For 19 crystals that contain molybdenum, the volume per atom and density were calculated with rVV10, using VASP 6.6.1, and are collected in the table below.

| crystal | volume per atom (Å³) | density (g/cm³) |
|---|---|---|
| TaReMoP3 (Amm2) | 15.3 | 10.09 |
| ZrMoSe4 (P-6m2) | 23.7 | 5.88 |
| WMo2Te2Se2S2 (P3m1) | 22.6 | 6.97 |
| WMoS4 (P-3m1) | 18.6 | 6.09 |
| TaMoTe3S (P3m1) | 25.3 | 7.58 |
| WMo3 (P2/m) | 16.2 | 12.06 |
| Mo3Se2S4 (P-3m1) | 19.4 | 5.47 |
| MoSe3 (Cmcm) | 25.6 | 5.40 |
| Ti3MoSe8 (P-6m2) | 22.5 | 5.36 |
| ReMoTe3S (P3m1) | 24.1 | 8.00 |
| ZrWMo2Te8 (Pm) | 27.4 | 7.50 |
| WMoO6 (Pm) | 12.8 | 6.07 |
| WMoTe4 (P-3m1) | 26.8 | 8.17 |
| WMoS4 (P-6m2) | 18.6 | 6.08 |
| MoTeSe (P-6m2) | 24.0 | 6.98 |
| ReMoTe4 (P-6m2) | 27.0 | 8.12 |
| PtMoSe4 (P2/m) | 22.4 | 7.50 |
| MoTeSe (P-3m1) | 24.0 | 6.97 |
| Nb2WMoSe6S2 (Pmm2) | 21.5 | 6.46 |

Comparing the volume per atom with the density, no clear pattern appears in these data. To get the density, divide the mean atomic mass by the volume per atom. If the mass is in u and the volume in Å³, the factor 1.6605 converts the result to g/cm³. Averaged over the 3 crystals that contain rhenium, the density comes to 8.74 g/cm³, compared with 6.91 g/cm³ for the rest. The highest density belongs to WMo3, at 12.06 g/cm³. The lowest density belongs to Ti3MoSe8, at 5.36 g/cm³.